## Calculated substitution energy and distance to the site's neighbours of point defects in crystals that contain indium

Using the unnamed code with r2SCAN+rVV10, we computed the substitution energy and distance to the site's neighbours of 15 point defects in crystals that contain indium, and the table reports the results.

```
crystal     crystal structure                                                               defect  substitution energy (eV)  mean distance to neighbours (Å)
InCuSe2                 I-42d                                           Mo-doped, cell of 32 atoms                       2.4                            2.456
In3AgP2Te2              P-4m2                                           Pb-doped, cell of 32 atoms                       1.3                            2.850
ScInTe3                Cmc2_1                                           Lu-doped, cell of 30 atoms                      -0.2                            3.019
InAg3              Cu3Au type                                           Sn-doped, cell of 32 atoms                       0.3                            2.954
InN                  wurtzite                                           Ag-doped, cell of 36 atoms                       4.6                            2.223
Sc3InN4                P4/mmm                                            C-doped, cell of 32 atoms                       4.1                            2.284
GaInSbAs                 Pmm2                                           Si-doped, cell of 32 atoms                       1.3                            2.528
InGe2SbTe5               P3m1                                            I-doped, cell of 36 atoms                      -0.1                            3.284
GaInBiAs                  R3m                                           Zn-doped, cell of 28 atoms                       0.3                            2.549
AlIn                   P4/mmm                                           Zn-doped, cell of 32 atoms                       0.0                            2.988
GaInN2                  P-4m2  Pb-doped, −0.5% biaxial strain in the (001) plane, cell of 32 atoms                       2.4                            2.211
Ga2In2Se3S               P3m1                                           Cd-doped, cell of 32 atoms                       0.9                            2.648
InSb              zinc blende                                           As-doped, cell of 32 atoms                      -0.2                            2.672
GaInSb2                  P3m1                                           Zn-doped, cell of 36 atoms                       0.3                            2.609
AlIn3N4                 P-43m                                           Cd-doped, cell of 32 atoms                       5.2                            2.236
```

Averaged over the 4 crystals that contain nitrogen, the substitution energy is 4.1 eV. For the remaining crystals, the average is 0.6 eV. Crystals with a higher substitution energy tend to have a smaller distance to the site's neighbours, although the trend is not strict. An example that departs from the trend is Pb-doped In3AgP2Te2. Its substitution energy of 1.3 eV lies above the 0.3 eV of Zn-doped GaInBiAs, yet its distance to the site's neighbours is larger: 2.850 Å against 2.549 Å.